### Computed lattice parameter b and mean nearest-neighbour distance for crystals of space group Ccce

The values in the table below are the lattice parameter b and mean nearest-neighbour distance of 15 crystals of space group Ccce, calculated with PET-OMat-S using UPET 0.3.1.

| crystal | b (Å) | mean nearest-neighbour distance (Å) |
|---|---|---|
| Al4Pd | 11.674 | 2.55 |
| Ga4Ag | 12.285 | 2.66 |
| Al4Pt | 11.489 | 2.54 |
| Al4Au | 11.813 | 2.61 |
| In4Au | 12.207 | 2.90 |
| AuSn4 | 12.175 | 2.92 |
| In4Ni | 12.044 | 2.70 |
| PtSn4 | 11.678 | 2.82 |
| Ga4Au | 11.607 | 2.65 |
| Al4Cu | 10.928 | 2.47 |
| Mg4Pd | 11.499 | 2.66 |
| CuSn4 | 12.452 | 2.79 |
| PdSb4 | 12.040 | 2.84 |
| IrSn4 | 11.380 | 2.79 |
| Al4Co | 10.859 | 2.41 |

The mean nearest-neighbour distance follows the lattice parameter b fairly well, in the sense that crystals whose lattice parameter b is larger mostly have a larger mean nearest-neighbour distance too. Not every pair fits, though. Al4Au has a lattice parameter b of 11.813 Å and IrSn4 one of 11.380 Å, so Al4Au is the one with the larger lattice parameter b, and still its mean nearest-neighbour distance of 2.61 Å is smaller than the 2.79 Å of IrSn4. Of all the crystals in the table, AuSn4 has the largest mean nearest-neighbour distance, at 2.92 Å, while Al4Co has the smallest, at 2.41 Å.